## Densities of states near the Fermi level for a set of crystals that contain tellurium

Here we look at 11 crystals that contain tellurium. Their densities of states near the Fermi level were calculated in VASP with revTPSS, and the table below shows the results. The crystal structures used here had been relaxed beforehand with PBE+D3(BJ). Unlike the other columns, the mean atomic mass was not calculated but simply follows from the formula of each crystal.

| crystal | mean atomic mass (u) | DOS within 0.2 eV of the Fermi level (states/eV per atom) |
|---|---|---|
| HfTe2 (CdI2 type) | 145 | 0.291 |
| LaLuTe6 (Amm2) | 135 | 0.232 |
| HfSnTe4 (P-3m1) | 135 | 0.336 |
| ZrSnTe4 (P3m1) | 120 | 0.399 |
| ReTeS (R3m) | 115 | 0.591 |
| TaWTe2S2 (P-6m2) | 114 | 0.604 |
| MoSnTe2Se2 (P3m1) | 105 | 0.310 |
| NiTe2 (P6_3/mmc) | 105 | 0.499 |
| TaSnTe2S2 (P-6m2) | 103 | 0.559 |
| TaMoTe2S2 (P-6m2) | 99 | 0.575 |
| TaNbTe2S2 (P-6m2) | 99 | 1.076 |

Of all the crystals here, TaNbTe2S2 has the highest density of states near the Fermi level (1.076 states/eV per atom), while LaLuTe6 has the lowest (0.232 states/eV per atom). On the whole, the mean atomic mass falls as the density of states near the Fermi level rises: where the density of states near the Fermi level is higher, the mean atomic mass is usually lower. You can see an exception in TaWTe2S2 and TaSnTe2S2: TaWTe2S2 has the higher density of states near the Fermi level of the two, 0.604 states/eV per atom compared with 0.559 states/eV per atom, and still its mean atomic mass (114 u) is higher than that of TaSnTe2S2 (103 u). A mean density of states near the Fermi level of 0.681 states/eV per atom is found for the 5 crystals that contain sulfur, against 0.345 states/eV per atom for all the others.